Table of minimum direct gaps for crystals of space group Pmm2 that contain nitrogen

The following 6 crystals of space group Pmm2 that contain nitrogen were calculated with LDA in CP2K, and the table gives their minimum direct gaps. All calculations used geometries relaxed beforehand with PBE+D3(BJ). The column of mean atomic mass is included for reference and is determined by composition alone.

| crystal | minimum direct gap (eV) | mean atomic mass (u) |
|---|---|---|
| Al3InB4N8 | 0.537 | 21.94 |
| AlB7N8 | 2.661 | 13.42 |
| B4PN3 | 1.234 | 14.53 |
| B2PN | 1.163 | 16.65 |
| AlB3N4 | 2.747 | 14.43 |
| Al3GaB4N8 | 2.362 | 19.12 |

A larger minimum direct gap mostly goes with a lower mean atomic mass in this set. AlB3N4 and AlB7N8 do not follow this tendency. AlB3N4 has the larger minimum direct gap (2.747 eV against 2.661 eV), but its mean atomic mass (14.43 u) is higher than that of AlB7N8 (13.42 u). The largest minimum direct gap in the table belongs to AlB3N4 (2.747 eV), the smallest to Al3InB4N8 (0.537 eV).